## Calculated density and volume per atom of crystals of four elements

For 9 crystals of four elements, the table gives the density and volume per atom as calculated with N12-SX. The calculations were run in VASP 6.6.1.

| crystal | density (g/cm³) | volume per atom (Å³) |
|---|---|---|
| KLiCdTe2 (I-4m2) | 4.41 | 31.179 |
| KLiHgTe2 (I-4m2) | 5.37 | 31.035 |
| KLiMgTe2 (I-4m2) | 3.54 | 30.514 |
| KLiZnTe2 (I-4m2) | 4.28 | 28.438 |
| In3AgAs2Se2 (P-4m2) | 5.57 | 28.328 |
| Al3AgAs2Se2 (P-4m2) | 4.34 | 23.746 |
| Ca2MgSbN (P4/mmm) | 3.91 | 20.407 |
| Ca2MgAsN (P4/mmm) | 3.40 | 18.914 |
| Ca2MgPN (P4/mmm) | 2.71 | 18.311 |

The density mostly follows the volume per atom, so that a larger volume per atom tends to come with a higher density. This does not hold for KLiMgTe2 and Al3AgAs2Se2. Although KLiMgTe2 has the larger volume per atom of the two (30.514 Å³ against 23.746 Å³), its density is lower, at 3.54 g/cm³ against 4.34 g/cm³. The relation used here is that density equals the mean atomic mass divided by the volume per atom. When mass is given in u and volume in Å³, a factor of 1.6605 converts this to g/cm³.